For 8 crystals that contain selenium we calculated the density, band gap and volume per atom with r2SCAN in the unnamed code, and the results are gathered in the table below. The mean atomic mass in the table was not calculated but simply worked out from each formula.

```
crystal     structure  density (g/cm³)  band gap (eV)  volume per atom (Å³)  mean atomic mass (u)
As2Se          P6/mmm              6.2            0.0                  20.3                 76.27
Cu2ZnSnSe4        I-4              5.6            0.1                  23.1                 78.38
InSe           P6/mmm              6.0            0.0                  27.0                 96.90
GeSe2           I-42d              4.5            2.0                  28.1                 76.86
SnSe           P6/mmm              5.8            0.0                  28.5                 98.84
PbSe        rock salt              8.1            0.7                  29.5                143.09
TlBiSe2          R-3m              7.9            0.4                  30.1                142.83
PbSe2          P6_322              4.3            0.0                  47.4                121.71
```

The band gap does not follow the density in any recognisable pattern across this set.